# Point defects in crystals that contain calcium: maximum atomic spin moment and change in volume per atom

Listed here are 15 point defects in crystals that contain calcium with their maximum atomic spin moment and change in volume per atom, all calculated with r2SCAN using VASP.

| crystal | crystal structure | defect | max. spin moment of an atom (μB) | change in volume (%) |
|---|---|---|---|---|
| CaF2 | fluorite | S-doped, cell of 24 atoms | 0.51 | 6.86 |
| CaClF | P4/nmm | Rb-doped, cell of 24 atoms | 0.21 | 5.80 |
| CaCrF4 | I4/mcm | Cl-doped, cell of 24 atoms | 3.74 | 4.96 |
| CaCu2O2 | I4_1/amd | 12.5% Co | 1.89 | 4.57 |
| CaCl2 | Pnnm | 25% Sb | 0.40 | 3.52 |
| Ca2AsI | P3m1 | 25% Sn | 0.28 | 3.31 |
| CaH2CClO3 | C2/m | La-doped, cell of 32 atoms | 0.15 | 2.47 |
| Ca4As2O | I4/mmm | 10% Sn | 0.27 | 1.60 |
| CaAs2O6 | P-31m | Ge-doped, cell of 27 atoms | 0.10 | 0.57 |
| CaCo2As2 | I4/mmm | Ni-doped, cell of 25 atoms | 1.01 | 0.14 |
| CaMgF4 | I4_1md | Au-doped, cell of 24 atoms | 0.68 | -0.31 |
| CaLa2RuO6 | R-3 | Fe-doped, cell of 40 atoms | 1.83 | -1.46 |
| NaCa2TlI6 | Amm2 | Se-doped, cell of 30 atoms | 0.34 | -1.56 |
| CaTe2 | Pa-3 | P-doped, cell of 24 atoms | 0.26 | -1.64 |
| Ca2PI | R-3m | 25% Se | 0.23 | -4.32 |

There is no evident connection here between change in volume per atom and maximum atomic spin moment. Of the crystals listed, Cl-doped CaCrF4 has the largest maximum atomic spin moment (3.74 μB) and Ge-doped CaAs2O6 the smallest maximum atomic spin moment (0.10 μB).